Below are 7 crystals with the Heusler structure that contain ruthenium with their entropy at 298 K, Debye temperature, heat capacity at 300 K and lattice parameter a. All values were calculated with PET-OMAD-S in UPET 0.3.1.

| crystal | entropy at 298 K (J/(K·mol of atoms)) | elastic Debye temperature (K) | isobaric heat capacity at 300 K (J/(K·mol of atoms)) | a (Å) |
|---|---|---|---|---|
| NbAlRu2 | 26 | 501 | 23 | 6.1231 |
| LiAl2Ru | 24 | 467 | 22 | 5.9715 |
| AlGaRu2 | 29 | 444 | 23 | 5.9618 |
| Ga2IrRu | 33 | 370 | 24 | 5.9989 |
| LuRu2Sn | 36 | 325 | 24 | 6.4563 |
| LuTiRu2 | 34 | 310 | 24 | 6.3265 |
| LiIn2Ru | 34 | 295 | 24 | 6.4285 |

The table suggests that the entropy at 298 K tends to be lower in crystals whose Debye temperature is higher, at least as a rule. Take LuRu2Sn and LiIn2Ru, which do not fit: the Debye temperature of LuRu2Sn is higher (325 K, against 295 K for LiIn2Ru), whilst its entropy at 298 K is higher (36 J/(K·mol of atoms), against 34 J/(K·mol of atoms)). The 3 crystals that contain aluminium have a mean Debye temperature of 471 K, compared with 325 K for the rest.